Calculated change in volume per atom and distance to the site's neighbours for 9 point defects in crystals that contain aluminium are given in the table. The calculations used SevenNet-0 as implemented in SevenNet.

```
crystal	crystal structure	defect	change in volume (%)	mean distance to neighbours (Å)
Al2Ga2InN5	Cm	20% C	2.7	2.006
AlN	P6_3/mmc	O-doped, cell of 32 atoms	1.3	2.070
AlGaInN3	P3m1	Ge-doped, cell of 24 atoms	1.1	1.971
Al2Os	I4/mmm	Ge-doped, −1.6% biaxial strain in the (001) plane, cell of 48 atoms	0.6	2.840
AlGaCu2S4	I-4	Ge-doped, cell of 32 atoms	0.6	2.365
Al6GaN7	R3m	4.17% Si	0.0	1.810
Al2Fe3Cu3	R-3m	8.33% Co	-0.3	2.671
La2AlGaO6	R-3	Ge-doped, cell of 40 atoms	-0.4	1.933
CaAl2	cubic Laves	12.5% Zr	-2.9	3.281
```

In this set of crystals, the distance to the site's neighbours and the change in volume per atom do not appear to be related in any clear way. Of the crystals listed, 5 contain gallium. Their mean distance to the site's neighbours is 2.017 Å, while the others have a mean of 2.716 Å.